We calculated the formation energy, minimum optical phonon frequency and volume per atom of 9 crystals that contain tellurium with PBE, running the calculations in the unnamed code. The table gathers the results.

```json
[
  {"crystal": "CsTe2O6 (Fd-3m)", "formation energy (eV/atom)": -1.1411, "min. optical phonon at Γ (cm⁻¹)": 51, "volume per atom (Å³)": 16.43},
  {"crystal": "GeSb2Te3Se (Imm2)", "formation energy (eV/atom)": -0.0575, "min. optical phonon at Γ (cm⁻¹)": -102, "volume per atom (Å³)": 32.59},
  {"crystal": "NaSrLaTeO6 (F-43m)", "formation energy (eV/atom)": -2.1347, "min. optical phonon at Γ (cm⁻¹)": -219, "volume per atom (Å³)": 13.59},
  {"crystal": "Zn3Te2Se (P3m1)", "formation energy (eV/atom)": -0.5235, "min. optical phonon at Γ (cm⁻¹)": 39, "volume per atom (Å³)": 27.50},
  {"crystal": "BaNaLaTeO6 (F-43m)", "formation energy (eV/atom)": -2.1394, "min. optical phonon at Γ (cm⁻¹)": -208, "volume per atom (Å³)": 14.10},
  {"crystal": "AlInTe2 (R-3m)", "formation energy (eV/atom)": -0.2974, "min. optical phonon at Γ (cm⁻¹)": 50, "volume per atom (Å³)": 29.19},
  {"crystal": "PbBi2Te4 (I-4m2)", "formation energy (eV/atom)": -0.1643, "min. optical phonon at Γ (cm⁻¹)": -67, "volume per atom (Å³)": 37.23},
  {"crystal": "CdHg5Te6 (Pm)", "formation energy (eV/atom)": -0.2143, "min. optical phonon at Γ (cm⁻¹)": 18, "volume per atom (Å³)": 36.73},
  {"crystal": "ZnPbTe2 (P-4m2)", "formation energy (eV/atom)": -0.2772, "min. optical phonon at Γ (cm⁻¹)": 34, "volume per atom (Å³)": 38.19}
]
```

A crystal with a larger volume per atom will, more often than not, also have a higher formation energy. The trend breaks for ZnPbTe2 and GeSb2Te3Se: ZnPbTe2 has a larger volume per atom (38.19 Å³, against 32.59 Å³ for GeSb2Te3Se), but the formation energy of ZnPbTe2 is lower, at -0.2772 eV/atom against -0.0575 eV/atom. Averaged over the 3 crystals that contain oxygen, the volume per atom is 14.71 Å³, compared with 33.57 Å³ for the remaining crystals.

When you read this table, keep in mind that any phonon frequency listed as negative is really an imaginary frequency. If one appears, the structure is not stable in the form given here.